Computed minimum direct gap, Debye temperature and density in crystals that contain silicon

The table lists 13 crystals that contain silicon with their minimum direct gap, Debye temperature and density, all calculated with PBE in CP2K.

| crystal | structure | minimum direct gap (eV) | elastic Debye temperature (K) | density (g/cm³) |
|---|---|---|---|---|
| SiGeO4 | I-4m2 | 3.456 | 736.6 | 4.6 |
| Si3GeSn2 | Imm2 | 0.235 | 349.7 | 4.2 |
| Mg6SiGe2 | Immm | 0.410 | 474.4 | 2.6 |
| LaYSi2O7 | C2 | 4.761 | 454.4 | 4.3 |
| TiSiO4 | Pmc2_1 | 3.566 | 428.4 | 2.0 |
| ZrHfTiSiO8 | I-4m2 | 3.612 | 523.7 | 5.6 |
| Si2Ge | I-4m2 | 0.625 | 497.6 | 3.3 |
| SiSn | wurtzite | 0.167 | 321.7 | 4.3 |
| TiNiSi | half-Heusler | 1.327 | 577.1 | 5.1 |
| Si3Ge5 | P-43m | 0.543 | 419.7 | 4.1 |
| Si5Ge6Sn | C2 | 0.596 | 402.6 | 4.1 |
| SiSn | R-3m | 0.404 | 316.5 | 4.3 |
| YTaSi2O8 | I-4m2 | 3.486 | 609.8 | 5.6 |

As a tendency, the crystals with the larger minimum direct gaps are also those with the higher Debye temperatures, with some exceptions. One case against the tendency: LaYSi2O7 has a minimum direct gap of 4.761 eV and SiGeO4 one of 3.456 eV, but the Debye temperature of LaYSi2O7 (454.4 K) is lower than that of SiGeO4 (736.6 K). The 4 crystals that contain tin have a mean Debye temperature of 347.6 K, the others one of 524.6 K. The Debye temperature is highest for SiGeO4 (736.6 K) and lowest for SiSn (R-3m) (316.5 K).